### The minimum direct gap, lattice parameter a and effective electron mass of crystals of space group P-62c that contain oxygen

For 6 crystals of space group P-62c that contain oxygen, the minimum direct gap, lattice parameter a and effective electron mass were calculated with PBEsol, using VASP 6.6.1, and are collected in the table below.

| crystal | minimum direct gap (eV) | a (Å) | electron mass (mₑ) |
|---|---|---|---|
| BaAlAsO3F2 | 2.538 | 5.577 | 1.650 |
| BaAlGaBr2O3 | 2.671 | 5.630 | 0.327 |
| BaAlGaH2O3 | 2.748 | 5.525 | 1.149 |
| BaAlGaCl2O3 | 3.170 | 5.481 | 0.355 |
| BaAlGaO3F2 | 4.048 | 5.407 | 0.401 |
| Be3PbO4 | 3.367 | 4.596 | 1.624 |

Crystals with a larger lattice parameter a tend to have a smaller minimum direct gap, though not without exception. Not every pair follows the tendency. BaAlGaBr2O3 has the larger lattice parameter a (5.630 Å, compared with 5.577 Å for BaAlAsO3F2), yet its minimum direct gap is larger (2.671 eV, compared with 2.538 eV). Of the crystals in the table, BaAlGaBr2O3 has the largest lattice parameter a (5.630 Å) and Be3PbO4 has the smallest lattice parameter a (4.596 Å).